# Crystals that contain germanium and their calculated minimum direct gap, mean nearest-neighbour distance and density

The table lists the minimum direct gap, mean nearest-neighbour distance and density of 13 crystals that contain germanium, calculated with RPBE in SIESTA.

| crystal | minimum direct gap (eV) | mean nearest-neighbour distance (Å) | density (g/cm³) |
|---|---|---|---|
| Mg2GeSe3 (P-3m1) | 1.4 | 2.83 | 4.32 |
| Si2Ge (P3m1) | 1.0 | 2.42 | 3.20 |
| Si3Ge (Imm2) | 0.7 | 2.40 | 2.99 |
| Si4Ge (R-3m) | 1.1 | 2.40 | 2.83 |
| GeO2 (rutile) | 0.5 | 1.93 | 5.65 |
| TiGe3O8 (Cmmm) | 0.2 | 1.92 | 4.94 |
| GeSn3O8 (P3) | 1.9 | 1.90 | 3.30 |
| Hf3GeO8 (P3) | 4.7 | 1.88 | 3.67 |
| Zr2GeO6 (C2) | 4.5 | 1.87 | 3.04 |
| SiGeO4 (I4_1md) | 2.1 | 1.81 | 4.95 |
| GeO2 (P3_221) | 2.9 | 1.80 | 3.90 |
| GeO2 (I-42d) | 3.7 | 1.80 | 3.42 |
| GeO2 (P6_222) | 2.5 | 1.79 | 3.33 |

Hf3GeO8 has the largest minimum direct gap in the table (4.7 eV), and TiGe3O8 the smallest minimum direct gap (0.2 eV). In most cases, the minimum direct gap is smaller where the mean nearest-neighbour distance is larger. Mg2GeSe3 and TiGe3O8 depart from this tendency. Mg2GeSe3 has the larger mean nearest-neighbour distance (2.83 Å against 1.92 Å), yet its minimum direct gap (1.4 eV) is larger than that of TiGe3O8 (0.2 eV). A mean minimum direct gap of 2.6 eV is found for the 9 crystals that contain oxygen, against 1.1 eV for the rest. GeSn3O8 (1.90 Å) and Zr2GeO6 (1.87 Å) are nearly matched in mean nearest-neighbour distance. Their minimum direct gap, by contrast, is 1.9 eV and 4.5 eV, respectively.